For this screening we calculated the Fermi velocity and density of states near the Fermi level of 10 crystals that contain silicon using WC as implemented in SIESTA, and the results are collected in the table. All calculations start from structures relaxed earlier with PBE. Unlike the other columns, the mean atomic mass is taken straight from the formula.

| crystal | mean Fermi velocity (×10⁵ m/s) | mean atomic mass (u) | DOS within 0.2 eV of the Fermi level (states/eV per atom) |
|---|---|---|---|
| Pt2SiGe (Pmm2) | 5.646 | 122.7 | 0.535 |
| Ni2SiGe (Pmm2) | 5.263 | 54.5 | 0.473 |
| CoRe2Si (F-43m) | 2.911 | 114.9 | 0.675 |
| ZrNbSiB (R3m) | 3.786 | 55.8 | 0.384 |
| NbNiSi (half-Heusler) | 3.048 | 59.9 | 0.962 |
| VNiSi (half-Heusler) | 1.297 | 45.9 | 1.319 |
| MoSiC2 (P-4m2) | 3.831 | 37.0 | 0.682 |
| Pd2SiGe (Pmm2) | 7.011 | 78.4 | 0.408 |
| VCo2Si (Heusler) | 1.854 | 49.2 | 0.978 |
| TaSiC2 (P-4m2) | 3.968 | 58.3 | 0.522 |

Among these crystals, VNiSi has the highest density of states near the Fermi level, at 1.319 states/eV per atom, while ZrNbSiB has the lowest density of states near the Fermi level, at 0.384 states/eV per atom. As a rule, though not without exceptions, a crystal with a higher Fermi velocity in this table has a lower density of states near the Fermi level. An exception to this trend shows up with Pt2SiGe and ZrNbSiB. Although Pt2SiGe has the higher Fermi velocity of the two (5.646 ×10⁵ m/s against 3.786 ×10⁵ m/s), its density of states near the Fermi level is higher, at 0.535 states/eV per atom against 0.384 states/eV per atom.